Calculated longitudinal speed of sound, shear modulus and formation energy are given for 10 crystals that contain scandium. The calculations used SevenNet-l3i5 and were run in SevenNet.

| crystal | structure | longitudinal speed of sound (km/s) | shear modulus (GPa) | formation energy (eV/atom) |
|---|---|---|---|---|
| Sc5Al2Sb7 | C2/m | 3.80 | 17 | −0.619 |
| ScInCu2O4 | C2/m | 5.69 | 36 | −1.754 |
| La2YScBe4O10 | P1 | 5.74 | 63 | −3.080 |
| LaScBe2O5 | Cc | 5.98 | 52 | −3.074 |
| BaSrScTaO6 | F-43m | 6.39 | 87 | −3.184 |
| Sc6AsN5 | P31m | 6.42 | 28 | −1.544 |
| YScGaInN4 | P2/m | 6.67 | 67 | −0.795 |
| Sc2ZnGeN4 | P-6m2 | 6.68 | 38 | −0.682 |
| ScGaO3 | P6_3cm | 7.62 | 77 | −2.697 |
| MgSc3ZnAlO8 | R3m | 7.94 | 72 | −2.985 |

Of the crystals listed, BaSrScTaO6 has the highest shear modulus, at 87 GPa, and Sc5Al2Sb7 the lowest, at 17 GPa. Crystals with a higher shear modulus tend to have a lower formation energy, though not in every case. A counterexample is ScGaO3 against La2YScBe4O10: its shear modulus is higher (77 GPa against 63 GPa), but its formation energy of −2.697 eV/atom is higher than the −3.080 eV/atom of La2YScBe4O10. The 6 crystals that contain oxygen have a mean shear modulus of 64 GPa. For the others the mean is 38 GPa.